### Table of formation energy, static permittivity, density and effective electron mass for crystals that contain hydrogen

For 8 crystals that contain hydrogen, the table gives the formation energy, static permittivity, density and effective electron mass as calculated with PBEsol in VASP.

```
crystal           structure  formation energy (eV/atom)  static relative permittivity  density (g/cm³)  electron mass (mₑ)
BaLiH3     cubic perovskite                       -0.59                            14            4.016               0.375
Li2HIO                 Pnma                       -1.54                             5            2.809               0.401
NaH2N                  Fddd                       -0.41                             6            1.459               0.425
KLaZnH6                P3m1                       -0.30                            26            4.261               0.502
LiH2N                   I-4                       -0.58                             7            1.246               0.545
Zn2FeH6               Fm-3m                        0.01                            89            5.447               0.730
SrMgFeH6              F-43m                       -0.42                            20            3.515               0.872
BaSrH3NO6               P-6                       -1.67                            10            3.923               2.724
```

On the whole, the crystals with the higher density also have the higher static permittivity. Compare Li2HIO and LiH2N. The density of Li2HIO is higher, 2.809 g/cm³ against 1.246 g/cm³, but its static permittivity is lower: 5 against 7. We cannot tell from such calculations whether every crystal here can be made. A few of them exist only on paper.